## Calculated densities of states near the Fermi level of crystals that contain tungsten

We computed the densities of states near the Fermi level of 11 crystals that contain tungsten at the LDA level in FLEUR, and the table gathers the values. Before the calculations reported here, each structure was relaxed with PBE+D3(BJ). The mean atomic mass is not produced by the calculations but is fixed by the formula.

```
crystal,DOS within 0.2 eV of the Fermi level (states/eV per atom),mean atomic mass (u)
WPF (P-6m2),0.87,77.9
WSi2 (I4/mmm),0.09,80.0
HfW2S6 (P3m1),0.12,82.1
WMoP2Br2 (P-6m2),0.89,83.6
PtWS4 (P-6m2),0.54,84.5
WSnSe2S2 (P-6m2),0.30,87.4
TiWTe2S2 (P-6m2),0.70,91.8
WMoI2N2 (P-6m2),0.42,93.6
TaWSe2S2 (C2/m),0.50,97.8
NbWTe2S2 (P-6m2),0.67,99.3
WGe2 (I4/mmm),0.30,109.7
```

The density of states near the Fermi level and the mean atomic mass vary largely independently of each other across the table. WMoP2Br2 has the highest density of states near the Fermi level in the table, at 0.89 states/eV per atom, and WSi2 has the lowest density of states near the Fermi level, at 0.09 states/eV per atom.